# Calculated maximum zone-centre phonon frequency without LO shift, linear thermal expansion coefficient at 300 K and entropy at 298 K across crystals that contain palladium

For 14 crystals that contain palladium, we calculate the maximum zone-centre phonon frequency without LO shift, linear thermal expansion coefficient at 300 K and entropy at 298 K with PBEsol, running the calculations in VASP, and collect the results in the table below.

```json
[
  {"crystal": "LuInPd2 (Heusler)", "max. phonon at Γ, no LO shift (cm⁻¹)": 140.66, "linear thermal expansion at 300 K (×10⁻⁶/K)": 14.10, "entropy at 298 K (J/(K·mol of atoms))": 44.1},
  {"crystal": "SrPd2As2 (I4/mmm)", "max. phonon at Γ, no LO shift (cm⁻¹)": 209.08, "linear thermal expansion at 300 K (×10⁻⁶/K)": 17.46, "entropy at 298 K (J/(K·mol of atoms))": 41.8},
  {"crystal": "Ca2AgPd2 (Immm)", "max. phonon at Γ, no LO shift (cm⁻¹)": 220.68, "linear thermal expansion at 300 K (×10⁻⁶/K)": 13.07, "entropy at 298 K (J/(K·mol of atoms))": 40.1},
  {"crystal": "ScPd (CsCl type)", "max. phonon at Γ, no LO shift (cm⁻¹)": 167.85, "linear thermal expansion at 300 K (×10⁻⁶/K)": 13.20, "entropy at 298 K (J/(K·mol of atoms))": 39.7},
  {"crystal": "SrPd5 (P6/mmm)", "max. phonon at Γ, no LO shift (cm⁻¹)": 251.79, "linear thermal expansion at 300 K (×10⁻⁶/K)": 10.89, "entropy at 298 K (J/(K·mol of atoms))": 39.5},
  {"crystal": "CaPd2 (cubic Laves)", "max. phonon at Γ, no LO shift (cm⁻¹)": 258.01, "linear thermal expansion at 300 K (×10⁻⁶/K)": 11.61, "entropy at 298 K (J/(K·mol of atoms))": 36.9},
  {"crystal": "Pd3Ru (Cu3Au type)", "max. phonon at Γ, no LO shift (cm⁻¹)": 226.22, "linear thermal expansion at 300 K (×10⁻⁶/K)": 9.59, "entropy at 298 K (J/(K·mol of atoms))": 34.3},
  {"crystal": "NbPd3 (I4/mmm)", "max. phonon at Γ, no LO shift (cm⁻¹)": 210.27, "linear thermal expansion at 300 K (×10⁻⁶/K)": 8.88, "entropy at 298 K (J/(K·mol of atoms))": 33.9},
  {"crystal": "LiGa2Pd (Heusler)", "max. phonon at Γ, no LO shift (cm⁻¹)": 357.57, "linear thermal expansion at 300 K (×10⁻⁶/K)": 18.86, "entropy at 298 K (J/(K·mol of atoms))": 33.6},
  {"crystal": "SrPd2Si2 (I4/mmm)", "max. phonon at Γ, no LO shift (cm⁻¹)": 313.78, "linear thermal expansion at 300 K (×10⁻⁶/K)": 13.62, "entropy at 298 K (J/(K·mol of atoms))": 33.2},
  {"crystal": "PdPtSi (half-Heusler)", "max. phonon at Γ, no LO shift (cm⁻¹)": 333.89, "linear thermal expansion at 300 K (×10⁻⁶/K)": 8.37, "entropy at 298 K (J/(K·mol of atoms))": 31.2},
  {"crystal": "PdAs2 (Pa-3)", "max. phonon at Γ, no LO shift (cm⁻¹)": 259.39, "linear thermal expansion at 300 K (×10⁻⁶/K)": 9.01, "entropy at 298 K (J/(K·mol of atoms))": 30.9},
  {"crystal": "HfPdRuSi2 (I-4m2)", "max. phonon at Γ, no LO shift (cm⁻¹)": 562.13, "linear thermal expansion at 300 K (×10⁻⁶/K)": 8.32, "entropy at 298 K (J/(K·mol of atoms))": 29.6},
  {"crystal": "Li2GaPd (F-43m)", "max. phonon at Γ, no LO shift (cm⁻¹)": 425.39, "linear thermal expansion at 300 K (×10⁻⁶/K)": 18.32, "entropy at 298 K (J/(K·mol of atoms))": 28.0}
]
```

Crystals with a higher entropy at 298 K mostly have a lower maximum zone-centre phonon frequency without LO shift. The trend does not hold for SrPd5 and NbPd3. The entropy at 298 K of SrPd5 (39.5 J/(K·mol of atoms)) exceeds that of NbPd3 (33.9 J/(K·mol of atoms)), while the maximum zone-centre phonon frequency without LO shift of SrPd5 (251.79 cm⁻¹) is higher than the 210.27 cm⁻¹ of NbPd3.